### A survey of films that contain platinum: computed mean nearest-neighbour distance and density of states near the Fermi level

For 13 films that contain platinum, the mean nearest-neighbour distance and density of states near the Fermi level listed in the table are results of calculations carried out with Quantum ESPRESSO 7.5 at the PBEsol level.

| crystal | crystal structure | film | mean nearest-neighbour distance (Å) | DOS within 0.2 eV of the Fermi level (states/eV per atom) |
|---|---|---|---|---|
| PtRh(11-20) | R-3m | 6.8 Å | 2.611 | 1.88 |
| TiPt3(111) | Cu3Au type | 9.0 Å | 2.625 | 0.49 |
| AuPt(101) | P4/mmm | 9.1 Å | 2.706 | 0.96 |
| Ni2Pt4Mo3(001) | – | 12 Å, Ni at the surface | 2.602 | 1.04 |
| NiPtRu2(010) | Cm | 5.3 Å | 2.463 | 1.54 |
| FePt(110) | P4/mmm | 3.8 Å | 2.560 | 0.93 |
| PdPtTe2(11-20) | R3m | 6.0 Å | 2.590 | 0.52 |
| CoPt(110) | P4/mmm | 7.5 Å | 2.535 | 1.44 |
| Co5Pt(001) | P2/m | 18.4 Å | 2.446 | 1.06 |
| AlPt(001) | P2_13 | 9.7 Å | 2.537 | 0.29 |
| CoPtSeO(11-20) | R3m | 7.7 Å | 2.006 | 0.67 |
| TiPtSiGe(100) | – | 7 Å, Pt at the surface | 2.468 | 0.71 |
| Au3Pt(010) | C2/m | 4.3 Å | 2.748 | 0.55 |

Within this table, the mean nearest-neighbour distance and the density of states near the Fermi level show no clear relation to each other. A similar mean nearest-neighbour distance does not guarantee a similar density of states near the Fermi level: FePt(110) and AlPt(001), with 2.560 Å and 2.537 Å, have densities of states near the Fermi level of 0.93 states/eV per atom and 0.29 states/eV per atom. At one end of the range of mean nearest-neighbour distances stands Au3Pt(010) with 2.748 Å, at the other CoPtSeO(11-20) with 2.006 Å.